Crystals that contain zirconium: mean nearest-neighbour distance, minimum direct gap and density

For 12 crystals that contain zirconium, the mean nearest-neighbour distance, minimum direct gap and density were calculated with LDA+U, using SIESTA 5.4.2, and the results are collected in the following table.

| crystal | mean nearest-neighbour distance (Å) | minimum direct gap (eV) | density (g/cm³) |
|---|---|---|---|
| ZrZnO3 (R-3) | 2.0226 | 3.985 | 6.06 |
| Ba3ZrHf2O9 (Cmmm) | 2.2311 | 3.493 | 7.87 |
| Sr2ZrTiO6 (I4/m) | 2.0876 | 3.060 | 5.45 |
| ZrTi3O8 (C222) | 1.9499 | 2.573 | 4.16 |
| ZrTiPb2O6 (Pmm2) | 2.0539 | 2.520 | 8.19 |
| Sr2ZrTiO6 (P4/mmm) | 2.1244 | 2.413 | 5.33 |
| Ba3ZrSn2O9 (Cmmm) | 2.2246 | 2.365 | 6.97 |
| Ba2ZrTiO6 (P4/mmm) | 2.1631 | 2.311 | 6.31 |
| ZrTiPb2O6 (I4/m) | 2.1043 | 2.289 | 8.43 |
| Ca2ZrTiO6 (P4/mmm) | 2.0968 | 2.251 | 4.22 |
| ZrMn2SnO6 (R3) | 2.0513 | 2.201 | 5.87 |
| ZrTiPb2O6 (P4mm) | 2.0510 | 2.199 | 8.22 |

In these data, knowledge of the density gives little indication of the minimum direct gap. At the extremes of the table are ZrZnO3, whose minimum direct gap of 3.985 eV is the largest minimum direct gap listed, and ZrTiPb2O6 (P4mm), whose minimum direct gap of 2.199 eV is the smallest minimum direct gap. In the series Ca2ZrTiO6 2.251 eV, Sr2ZrTiO6 (P4/mmm) 2.413 eV, Ba2ZrTiO6 2.311 eV, a single element is replaced by the next one down its group, but the minimum direct gap neither rises nor falls consistently.

These calculations leave open whether each crystal can be prepared. Some of the structures considered are known only on paper.